**Density and lattice parameter a of crystals with the fcc structure**

For 8 crystals with the fcc structure, density and lattice parameter a were calculated with revPBE using VASP 6.6.1. The results are tabulated below.

```
crystal  density (g/cm³)  a (Å)
Pb                  10.5   5.07
Tl                  10.4   5.08
Mo                   9.8   4.02
P                    3.5   3.88
Ba                   3.3   6.50
Sc                   2.9   4.67
Cs                   1.7   8.01
Mg                   1.7   4.55
```

The density varies without clear regard to the lattice parameter a. The largest lattice parameter a is found for Cs and the smallest lattice parameter a for P, at 8.01 Å and 3.88 Å.